### Band gap and effective electron mass of crystals that contain barium

I ran PBE calculations in GPAW 26.7.0 for 10 crystals that contain barium, and the table gives the resulting band gap and effective electron mass. The crystal structures had been relaxed with PBEsol before these calculations.

<table>
<tr><th>crystal</th><th>structure</th><th>band gap (eV)</th><th>electron mass (mₑ)</th></tr>
<tr><td>BaAl2B2O7</td><td>R32</td><td>4.8</td><td>0.5</td></tr>
<tr><td>Ba6SiGeO10</td><td>I-42m</td><td>3.3</td><td>0.5</td></tr>
<tr><td>BaSrHfTiO6</td><td>Pmm2</td><td>2.6</td><td>0.7</td></tr>
<tr><td>Ba2TiPbO6</td><td>Fm-3m</td><td>1.6</td><td>0.4</td></tr>
<tr><td>BaTiAl2O6</td><td>R32</td><td>1.6</td><td>1.0</td></tr>
<tr><td>Ba3Sn4PbO12</td><td>Pmm2</td><td>1.4</td><td>0.3</td></tr>
<tr><td>BaAlGeH</td><td>P3m1</td><td>0.7</td><td>0.3</td></tr>
<tr><td>BaZrPb2O7</td><td>Imma</td><td>0.6</td><td>0.3</td></tr>
<tr><td>BaSr3Mg2P3Cl3</td><td>Cm</td><td>0.6</td><td>0.3</td></tr>
<tr><td>BaLiGaP2</td><td>I-4m2</td><td>0.4</td><td>0.3</td></tr>
</table>

Crystals with a larger band gap mostly had a larger effective electron mass as well. One exception was BaAl2B2O7: its band gap was larger than that of BaTiAl2O6 (4.8 eV against 1.6 eV), yet its effective electron mass was smaller (0.5 mₑ against 1.0 mₑ). I split the table into the 7 crystals that contain oxygen and the remainder. The mean band gap was 2.3 eV for the first group and 0.6 eV for the second. The smallest band gap belonged to BaLiGaP2 (0.4 eV) and the largest band gap to BaAl2B2O7 (4.8 eV).